# Calculated volume per atom and transverse speed of sound for crystals of space group P4/mmm

PBEsol calculations in Quantum ESPRESSO supplied the volume per atom and transverse speed of sound of the 12 crystals of space group P4/mmm in the following table.

```
crystal  volume per atom (Å³)  transverse speed of sound (km/s)
ScAlN2                    9.9                               6.5
TiNbCN                   10.2                               5.6
ZnNi                     11.4                               2.9
CuRh                     12.6                               2.4
ZnPd                     13.7                               2.4
ZnPt                     13.9                               2.2
PtRh                     14.2                               2.7
TiAl2Pt                  15.0                               2.8
NbMo3                    15.8                               3.3
Y2PS                     21.1                               3.7
LaYS2                    22.5                               2.9
Y2AsP                    22.9                               3.4
```

No clear relation between the transverse speed of sound and the volume per atom appears in this table.